**The gap between filled and empty levels and maximum atomic spin moment of point defects in crystals that contain manganese**

Calculated with PBEsol+U in VASP, the gap between filled and empty levels and maximum atomic spin moment of 6 point defects in crystals that contain manganese are set out below. Before these calculations, the crystal structures were relaxed with PBEsol.

| crystal | crystal structure | defect | gap between filled and empty levels (eV) | max. spin moment of an atom (μB) |
|---|---|---|---|---|
| Mn2SeS | R-3m | Se vacancy, cell of 27 atoms | 0.088 | 4.410 |
| MnGeO3 | R-3 | Bi-doped, cell of 40 atoms | 0.030 | 4.599 |
| Mn2O3 | Ia-3 | Mn vacancy (site 1 of 2), cell of 39 atoms | 0.317 | 3.930 |
| MnFeC2O6 | R-3 | Ga-doped, cell of 40 atoms | 0.000 | 4.658 |
| Li2MnO3 | C2/m | Mn vacancy, cell of 35 atoms | 0.000 | 2.951 |
| MnS | R-3m | H interstitial, cell of 29 atoms | 1.282 | 4.452 |

In this table the gap between filled and empty levels and the maximum atomic spin moment show no clear relation.